Films with (10-10) faces: ionisation energy and band gap

The table holds calculated ionisation energy and band gap for 11 films with (10-10) faces. All runs used PBE+D3(BJ) in GPAW. Structures had been relaxed with PBEsol prior to these runs.

| crystal | crystal structure | film | ionisation energy (eV) | band gap (eV) |
|---|---|---|---|---|
| HgTe(10-10) | P3_121 | 14.3 Å | 4.8 | 0.3 |
| BP(10-10) | wurtzite | 13.8 Å | 4.9 | 0.5 |
| Cd4TeSe3(10-10) | – | 15 Å, Te at the surface | 5.0 | 0.7 |
| ZnTe(10-10) | P6_422 | 13.5 Å | 4.9 | 0.8 |
| ZnO(10-10) | wurtzite | 11.2 Å | 5.8 | 0.9 |
| CdSe(10-10) | – | 15 Å, Se at the surface | 5.7 | 1.1 |
| Cd4Se3S(10-10) | – | 15 Å, S at the surface | 5.8 | 1.2 |
| CdTe(10-10) | wurtzite | 15.9 Å | 5.2 | 1.2 |
| GaSb(10-10) | wurtzite | 3.7 Å | 4.9 | 1.2 |
| LiGaS2(10-10) | P-3m1 | 9.2 Å | 6.2 | 1.6 |
| MgSe(10-10) | wurtzite | 18.3 Å | 6.2 | 2.6 |

Crystals with a larger band gap mostly have a higher ionisation energy as well, though not in every case. GaSb(10-10) and ZnO(10-10) do not fit the tendency. With 1.2 eV against 0.9 eV, GaSb(10-10) has the larger band gap, while its ionisation energy of 4.9 eV is lower than the 5.8 eV of ZnO(10-10).